We consider 16 point defects in crystals that contain antimony. Their change in volume per atom and distance to the site's neighbours were computed in VASP at the PBEsol level and are listed below.

| crystal | crystal structure | defect | change in volume (%) | mean distance to neighbours (Å) |
|---|---|---|---|---|
| Al2SbAs | R3m | 12.5% Si | -1.8 | 2.428 |
| TiCoSb | half-Heusler | Te-doped, cell of 24 atoms | 0.1 | 2.498 |
| Au5Sb | R32 | Ge-doped, cell of 24 atoms | -1.6 | 2.897 |
| InAlSb2 | P3m1 | Ge-doped, −1% biaxial strain in the (0001) plane, cell of 36 atoms | 0.2 | 2.733 |
| Al3BiSbAs | P3m1 | Pb-doped, cell of 24 atoms | 2.8 | 2.866 |
| Bi2Sb2Te3Se3 | C2/m | P-doped, cell of 30 atoms | -1.1 | 2.685 |
| GaInSbAs | Pm | 25% S | -2.2 | 2.537 |
| InFe2Sb | P-6m2 | 11.1% P | -1.6 | 2.446 |
| GaInSb2 | P3m1 | 25% Se | -1.9 | 2.647 |
| Rb2AgSb | Cmcm | 25% Mg | 1.5 | 2.744 |
| In2SbAs | R3m | Ga-doped, cell of 28 atoms | -1.2 | 2.579 |
| GaSb | zinc blende | Zn-doped, cell of 32 atoms | -0.9 | 2.598 |
| TiNbSbO6 | P-1 | 8.33% N | 1.6 | 2.063 |
| MnCuSb | I-4m2 | Sn-doped, cell of 24 atoms | -0.4 | 2.592 |
| AlIn2Sb3 | I-4m2 | 10% Ge | -0.3 | 2.721 |
| Ga3Sb2P | P3m1 | 16.7% Ge | 1.6 | 2.564 |

At the top of the range lies Pb-doped Al3BiSbAs, with a change in volume per atom of 2.8 %. At the bottom lies GaInSbAs with 25% S, with -2.2 %. Here the change in volume per atom does not follow the distance to the site's neighbours in any clear way. On average, the change in volume per atom is -1.2 % for the 6 crystals that contain indium, and 0.2 % for the rest.